Crystals of space group R3m that contain nitrogen: calculated lattice parameter a and density

For 9 crystals of space group R3m that contain nitrogen, the lattice parameter a and density were calculated with optB88-vdW, using SIESTA 5.4.2. The results are given in the following table. The mean atomic mass required no calculation of the crystal and was obtained from the formula alone.

| crystal | a (Å) | density (g/cm³) | mean atomic mass (u) |
|---|---|---|---|
| GaInN2 | 3.41 | 6.251 | 53.14 |
| InBN2 | 3.10 | 5.834 | 38.41 |
| BaHfN2 | 3.67 | 7.184 | 85.96 |
| InCuNCl | 3.52 | 5.833 | 56.96 |
| LiInNCl | 3.52 | 4.373 | 42.80 |
| GaBN2 | 2.92 | 5.062 | 27.14 |
| InAgNCl | 3.56 | 6.247 | 68.04 |
| InAuNCl | 3.53 | 8.207 | 90.31 |
| AlIn4N5 | 3.50 | 6.064 | 55.63 |

The lattice parameter a ranged from 2.92 Å for GaBN2 to 3.67 Å for BaHfN2. On the whole, the lattice parameter a increased with the mean atomic mass, so that crystals with a higher mean atomic mass mostly had a larger lattice parameter a.

A comparison of AlIn4N5 and LiInNCl gave a contrary result: AlIn4N5 had a higher mean atomic mass (55.63 u, against 42.80 u for LiInNCl), but its lattice parameter a was smaller (3.50 Å, against 3.52 Å). Separating the 4 crystals that contain chlorine from the others gave a mean lattice parameter a of 3.53 Å for the former and 3.32 Å for the latter. The series InCuNCl 3.52 Å, InAgNCl 3.56 Å, InAuNCl 3.53 Å gave a lattice parameter a that did not vary monotonically down the group.

The calculations themselves did not show that all the crystals were attainable, and some were known only as theoretical structures.